The table lists the elastic constant C13, density of states near the Fermi level and product of resistivity and mean free path of 12 crystals of space group P3m1, calculated at the PBEsol level with the unnamed code.

<table>
<tr><th>crystal</th><th>C13 (GPa)</th><th>DOS within 0.2 eV of the Fermi level (states/eV per atom)</th><th>resistivity × mean free path (×10⁻¹⁶ Ω m²)</th></tr>
<tr><td>ZrWC</td><td>136.5</td><td>0.6</td><td>31.4</td></tr>
<tr><td>Ta2VWC2</td><td>156.7</td><td>0.4</td><td>12.9</td></tr>
<tr><td>Hf2WCN2</td><td>108.2</td><td>0.5</td><td>12.0</td></tr>
<tr><td>HfVWC3</td><td>226.2</td><td>0.5</td><td>10.9</td></tr>
<tr><td>TaVN</td><td>178.0</td><td>0.5</td><td>10.1</td></tr>
<tr><td>CuAuPd2Sn</td><td>93.8</td><td>0.4</td><td>9.9</td></tr>
<tr><td>AlCuIr2</td><td>134.0</td><td>0.8</td><td>9.8</td></tr>
<tr><td>Zr2HfCN2</td><td>160.3</td><td>0.3</td><td>8.8</td></tr>
<tr><td>Cu2AuSn</td><td>100.2</td><td>0.3</td><td>8.2</td></tr>
<tr><td>AlCuPt</td><td>125.2</td><td>0.5</td><td>8.2</td></tr>
<tr><td>HfTa2CN2</td><td>242.8</td><td>0.4</td><td>6.8</td></tr>
<tr><td>NiIrRu2</td><td>193.2</td><td>1.0</td><td>6.0</td></tr>
</table>

The elastic constant C13 and the density of states near the Fermi level do not appear to be correlated in any systematic way for these crystals. The mean elastic constant C13 is 113.3 GPa for the 4 crystals that contain copper and 175.2 GPa for all others. Among the crystals considered, HfTa2CN2 has the highest elastic constant C13 (242.8 GPa), while CuAuPd2Sn has the lowest (93.8 GPa).